Net spin moment per atom, surface energy, density of states near the Fermi level and work function computed for films that contain cobalt

Calculations with LDA in SIESTA 5.4.2 give the net spin moment per atom, surface energy, density of states near the Fermi level and work function of the 10 films that contain cobalt shown in the table.

| crystal | crystal structure | film | net moment per atom (μB) | surface energy (J/m²) | DOS within 0.2 eV of the Fermi level (states/eV per atom) | work function (eV) |
|---|---|---|---|---|---|---|
| Fe4Co(001) | I4/mmm | 21.1 Å | 2.26 | 3.648 | 1.1 | 3.876 |
| CoNi(11-20) | WC type | 6.1 Å | 1.20 | 3.495 | 1.4 | 4.535 |
| CoCu(11-20) | WC type | 8.6 Å | 0.77 | 2.903 | 1.1 | 4.630 |
| CdCoIrSi(110) | P4mm | 4.0 Å | 0.29 | 2.244 | 1.2 | 4.819 |
| CoNi2(0001) | CdI2 type | 18.0 Å | 0.96 | 2.820 | 1.2 | 5.000 |
| FeCoNi(100) | C2/m | 5.9 Å | 1.38 | 2.858 | 1.4 | 5.130 |
| MnCoNi2(110) | Pmmm | 5.9 Å | 1.40 | 2.978 | 1.5 | 5.141 |
| Co3Se4(001) | C2/m | 10.6 Å | 0.00 | 1.448 | 1.0 | 5.219 |
| CoNi2Pd3(100) | C2/m | 12.8 Å | 0.71 | 2.044 | 1.3 | 5.277 |
| CoNiPd2(110) | Pmmm | 8.5 Å | 0.80 | 2.244 | 1.4 | 5.348 |

The highest surface energy in the table belongs to Fe4Co(001), with 3.648 J/m². The lowest belongs to Co3Se4(001), with 1.448 J/m². As a rule, though not without exception, a crystal with a higher surface energy also has a larger net spin moment per atom. An exception: CoCu(11-20) has a higher surface energy than CoNi2(0001) (2.903 J/m² and 2.820 J/m²), but the net spin moment per atom of CoCu(11-20), 0.77 μB, is smaller than that of CoNi2(0001), 0.96 μB.